**Tellurium-doped crystals: calculated substitution energy and change in volume per atom**

For each of 6 tellurium-doped crystals, the workflow calculated the substitution energy and change in volume per atom with PET-OMAD-S+D3(BJ), using UPET. The results are collected in the following table.

| crystal | crystal structure | defect | substitution energy (eV) | change in volume (%) |
|---|---|---|---|---|
| AlAs | wurtzite | Te-doped, cell of 36 atoms | 0.20 | 1.058 |
| MgSiAs2 | I-42d | Te-doped, cell of 32 atoms | 0.27 | 1.602 |
| ZnCdSeS | R3m | Te-doped, cell of 28 atoms | 0.55 | 1.518 |
| Cd4Hg2SeS5 | Cm | Te-doped, cell of 36 atoms | 0.83 | 1.744 |
| MoSeS | P-6m2 | Te-doped, cell of 24 atoms | 1.33 | 3.081 |
| WS2 | P6_3/mmc | Te-doped, cell of 24 atoms | 1.65 | 3.351 |

Looking at the substitution energy column, Te-doped WS2 stands at the top with 1.65 eV, whereas Te-doped AlAs, at 0.20 eV, has the lowest substitution energy of the table. Comparing the columns shows that a higher substitution energy mostly accompanies a larger change in volume per atom, even if the pattern has exceptions. One exception is Te-doped MgSiAs2 compared with Te-doped ZnCdSeS. Although the change in volume per atom of Te-doped MgSiAs2 is larger, at 1.602 % against 1.518 %, its substitution energy of 0.27 eV is lower than the 0.55 eV of Te-doped ZnCdSeS. Each defect is neutral, and its energy is for atoms exchanged with the pure elements.